Crystals of space group P4/mmm that contain platinum, calculated mean nearest-neighbour distance, formation energy and density of states near the Fermi level

Below are the mean nearest-neighbour distance, formation energy and density of states near the Fermi level of 11 crystals of space group P4/mmm that contain platinum. The values come from PBE calculations done in GPAW 26.7.0, not from measurement.

```
crystal    mean nearest-neighbour distance (Å)  formation energy (eV/atom)  DOS within 0.2 eV of the Fermi level (states/eV per atom)
NiPt                                      2.64                      -0.085                                                      1.441
V6PdPt                                    2.63                      -0.165                                                      1.300
CoPt                                      2.67                      -0.077                                                      1.126
PdPtW6                                    2.81                       0.100                                                      0.805
Co3Pt2Mo5                                 2.63                      -0.100                                                      0.693
Fe3Ni2Pt                                  2.54                      -0.090                                                      0.690
HgPt5P                                    2.55                      -0.213                                                      0.451
In4AgPt                                   2.84                      -0.103                                                      0.397
CdPtS2                                    2.62                      -0.162                                                      0.320
AlCuPt2                                   2.67                      -0.684                                                      0.197
InPt5P                                    2.56                      -0.437                                                      0.187
```

As a rule, the density of states near the Fermi level tends to be higher where the formation energy is higher. Against the tendency, the density of states near the Fermi level of Fe3Ni2Pt is lower than that of V6PdPt (0.690 states/eV per atom against 1.300 states/eV per atom), even though Fe3Ni2Pt has the higher formation energy (-0.090 eV/atom against -0.165 eV/atom).

The highest formation energy belongs to PdPtW6, at 0.100 eV/atom. The lowest belongs to AlCuPt2, at -0.684 eV/atom. V6PdPt and CdPtS2 have nearly the same formation energy (-0.165 eV/atom and -0.162 eV/atom), but clearly different density of states near the Fermi level: 1.300 states/eV per atom against 0.320 states/eV per atom.